We report the volume per atom and density of 13 crystals that contain bismuth, calculated at the PBE level with GPAW 26.7.0. The column for mean atomic mass is taken from the formula and is not a result of the calculations.

| crystal | volume per atom (Å³) | density (g/cm³) | mean atomic mass (u) |
|---|---|---|---|
| Ta3NbBi4 (C2) | 23.19 | 13.17 | 183.96 |
| LiPtRhBi (F-43m) | 17.07 | 12.50 | 128.48 |
| GaTlBi2 (P4/mmm) | 29.47 | 9.75 | 173.02 |
| AlFeBi2O6 (P4/mmm) | 11.20 | 8.85 | 59.68 |
| TlBiSeO (P4/mmm) | 24.14 | 8.74 | 127.08 |
| GaBBi2 (P3m1) | 26.85 | 7.71 | 124.62 |
| GeBi2Te4 (I-4m2) | 34.03 | 6.98 | 143.00 |
| Ga2InBi3 (P3m1) | 35.53 | 6.86 | 146.87 |
| Ge2BiSbTe5 (Cm) | 32.85 | 6.26 | 123.78 |
| Na4Bi3SbSe8 (R-3m) | 27.17 | 5.62 | 92.03 |
| SnBiSbS4 (I-4m2) | 25.84 | 5.30 | 82.53 |
| Al2Ga2BiAs3 (Pm) | 26.03 | 5.00 | 78.39 |
| Li2NbBiS6 (R3) | 21.15 | 3.99 | 50.81 |

A higher mean atomic mass is, for the most part, accompanied by a higher density. One exception is Ga2InBi3 relative to AlFeBi2O6. The mean atomic mass is 146.87 u for Ga2InBi3 and 59.68 u for AlFeBi2O6, but the density of Ga2InBi3, 6.86 g/cm³, is lower than the 8.85 g/cm³ of AlFeBi2O6. Ga2InBi3 has the heavier atoms yet the lower density, a result attributable to its volume per atom of 35.53 Å³, compared with 11.20 Å³ for AlFeBi2O6. Likewise, GeBi2Te4 exceeds TlBiSeO in mean atomic mass, with a higher value of 143.00 u against 127.08 u, whilst its density of 6.98 g/cm³ is lower than the 8.74 g/cm³ obtained for TlBiSeO. The atoms of GeBi2Te4 take up more room than those of TlBiSeO (34.03 Å³ against 24.14 Å³ per atom), and this accounts for its lower density in spite of their greater mass.